Maximum shift of a host atom and density of states near the Fermi level, hafnium vacancies in crystals that contain carbon

7 hafnium vacancies in crystals that contain carbon. Columns: maximum shift of a host atom and density of states near the Fermi level. Values calculated with PBEsol, run in GPAW.

```
crystal   crystal structure                                      defect  max. shift of a host atom (Å)  DOS within 0.4 eV of the Fermi level (states/eV per atom)
ScHf2C3               P-3m1                Hf vacancy, cell of 23 atoms                           0.10                                                       0.46
Hf4BC3                Pm-3m  Hf vacancy (next to 6 C), cell of 31 atoms                           0.10                                                       0.35
HfNbC2               P4/mmm                Hf vacancy, cell of 31 atoms                           0.04                                                       0.28
HfTaNbC3               P3m1                Hf vacancy, cell of 23 atoms                           0.08                                                       0.28
HfC               rock salt                Hf vacancy, cell of 31 atoms                           0.09                                                       0.25
Hf5NbC6               P-3m1  Hf vacancy (site 3 of 3), cell of 47 atoms                           0.07                                                       0.23
SrHfB2C2              P-3m1                Hf vacancy, cell of 23 atoms                           0.06                                                       0.19
```

Crystals that contain niobium: 3, mean maximum shift of a host atom 0.06 Å. All others: mean 0.09 Å. Crystals with a higher density of states near the Fermi level mostly have a larger maximum shift of a host atom as well. Exception: the Hf vacancy in HfNbC2 has the higher density of states near the Fermi level (0.28 states/eV per atom vs 0.23 states/eV per atom for the Hf vacancy in Hf5NbC6), but its maximum shift of a host atom is smaller (0.04 Å vs 0.07 Å).